Crystals that contain gallium: volume per atom, elastic constant C13 and Young's modulus

We calculated the volume per atom, elastic constant C13 and Young's modulus of 10 crystals that contain gallium with PET-OMat-S, using UPET 0.3.1, and list them in the table.

| crystal | structure | volume per atom (Å³) | C13 (GPa) | Young's modulus (GPa) |
|---|---|---|---|---|
| AlGaBi2 | R3m | 33.8 | 17.95 | 52.29 |
| Ga2InAs3 | P3m1 | 25.8 | 27.30 | 78.69 |
| GaIn2As2N | P3m1 | 22.8 | 38.57 | 72.67 |
| Ga3As2N | P3m1 | 19.6 | 38.70 | 91.63 |
| Ti6GaSn | P-6m2 | 17.3 | 73.78 | 75.18 |
| Y4AlGa3N8 | P3m1 | 14.9 | 91.28 | 117.32 |
| Ga2CuPt | P4/mmm | 14.8 | 110.01 | 51.04 |
| VGa3O7 | R3m | 12.5 | 102.12 | 132.31 |
| VGaC2 | R3m | 12.3 | 102.37 | 134.09 |
| Al5Ga5C6N2 | P3m1 | 12.0 | 62.27 | 238.92 |

The volume per atom and the Young's modulus largely run against each other: a larger volume per atom usually comes with a lower Young's modulus. Not every pair fits, however. Compared with Ga2CuPt, Ga2InAs3 has the larger volume per atom, 25.8 Å³ against 14.8 Å³, and still its Young's modulus of 78.69 GPa is higher than the 51.04 GPa of Ga2CuPt. Among these crystals, Ga2CuPt has the lowest Young's modulus, 51.04 GPa, and Al5Ga5C6N2 the highest, 238.92 GPa.